# Calculated values of band gaps across crystals that contain zinc

Using r2SCAN+D3(BJ)-ATM as implemented in the unnamed plane-wave code, we computed the band gaps of 10 crystals that contain zinc. The table below summarizes these values. Before these calculations, the structures had been relaxed with PBE. The mean atomic mass in the table is not a calculated result, but follows directly from the chemical formula.

```json
[
  {"crystal": "Mg6ZnO7", "structure": "R-3m", "mean atomic mass (u)": 23.09, "band gap (eV)": 4.0},
  {"crystal": "Mg3Zn3Al3GaO12", "structure": "Cm", "mean atomic mass (u)": 27.81, "band gap (eV)": 3.0},
  {"crystal": "ZnS", "structure": "P6_3mc", "mean atomic mass (u)": 48.72, "band gap (eV)": 2.6},
  {"crystal": "MgZnO2", "structure": "P-4m2", "mean atomic mass (u)": 30.42, "band gap (eV)": 2.4},
  {"crystal": "MgZn5Al3GaO12", "structure": "Cm", "mean atomic mass (u)": 31.54, "band gap (eV)": 2.3},
  {"crystal": "Mg2ZnCdTe4", "structure": "P1", "mean atomic mass (u)": 92.10, "band gap (eV)": 1.9},
  {"crystal": "Mg2Zn3CdO6", "structure": "C2", "mean atomic mass (u)": 37.76, "band gap (eV)": 1.6},
  {"crystal": "Mg6ZnSe7", "structure": "R-3m", "mean atomic mass (u)": 54.57, "band gap (eV)": 1.5},
  {"crystal": "ZnCdO2", "structure": "P-4m2", "mean atomic mass (u)": 52.45, "band gap (eV)": 0.4},
  {"crystal": "Zn2Hg3Te3Se2", "structure": "R3m", "mean atomic mass (u)": 127.33, "band gap (eV)": 0.0}
]
```

Of all the entries, Mg6ZnO7 reaches the largest band gap, 4.0 eV, whereas Zn2Hg3Te3Se2 shows the smallest, 0.0 eV. There is a broad tendency for the band gap to be smaller in crystals whose mean atomic mass is higher.

The trend does not hold for ZnS and MgZn5Al3GaO12. Although the mean atomic mass of ZnS, 48.72 u, is higher than that of MgZn5Al3GaO12, 31.54 u, its band gap is larger, at 2.6 eV against 2.3 eV. The comparison of Mg2ZnCdTe4 with ZnCdO2 departs from the tendency as well, since Mg2ZnCdTe4 has the higher mean atomic mass, 92.10 u compared with 52.45 u, while its band gap is larger, at 1.9 eV against 0.4 eV. Averaged over the 7 crystals that contain magnesium, the band gap is 2.4 eV, compared with 1.0 eV for the remaining ones.